Each of the 8 sheets that contain tin in this table has its minimum direct gap and effective hole mass from an LDA calculation run in GPAW. Before these calculations, the crystal structures were relaxed with PBE+D3(BJ).

```
crystal             form  minimum direct gap (eV)  hole mass (mₑ)
PtSnSe2S2       3 layers                      0.8            0.52
Sn3Se5S     single layer                      1.2            0.38
GeSn3Se4S4      2 layers                      0.3            0.61
HfSn2S6     single layer                      1.3            0.35
GeSn2Se4S2  single layer                      0.3            0.37
TiSn2S6         2 layers                      0.8            0.30
PtSnSeS3    single layer                      1.5            0.49
Sn5SeS9         2 layers                      1.0            0.45
```

There is no obvious trend linking minimum direct gap to effective hole mass among these crystals.